**A table of crystals of space group Cmmm with their formation energy and net spin moment per atom**

Calculations with PBE+U in VASP give the formation energy and net spin moment per atom for the 10 crystals of space group Cmmm in the table below. Note the difference in origin: the mean atomic mass follows from the formula, while the other values were calculated.

```
crystal      formation energy (eV/atom)  mean atomic mass (u)  net moment per atom (μB)
Mn2ZnCu3F12                      −2.321                    33                      0.72
V2PbO4                           −1.990                    53                      0.57
NaCrCu4F12                       −2.198                    31                      0.39
La4TlCoO8                        −2.755                    68                      0.16
Li5VF8                           −3.175                    17                      0.14
Y4NiAgO8                         −2.699                    46                      0.07
Sr4CrIrO8                        −2.606                    52                      0.07
Ba4TaCrO8                        −3.157                    65                      0.00
KMn2F7                           −2.818                    28                      0.00
NaLa4VO8                         −3.291                    54                      0.00
```

In most of the table, the formation energy grows with the net spin moment per atom, so that a larger net spin moment per atom tends to come with a higher formation energy. One exception: La4TlCoO8 has a larger net spin moment per atom than Sr4CrIrO8 (0.16 μB against 0.07 μB), while its formation energy is lower (−2.755 eV/atom against −2.606 eV/atom). The same kind of exception appears with Li5VF8 and KMn2F7. Here Li5VF8 is the one with the larger net spin moment per atom, 0.14 μB as opposed to 0.00 μB, yet the formation energy of Li5VF8, −3.175 eV/atom, is lower than the −2.818 eV/atom found for KMn2F7.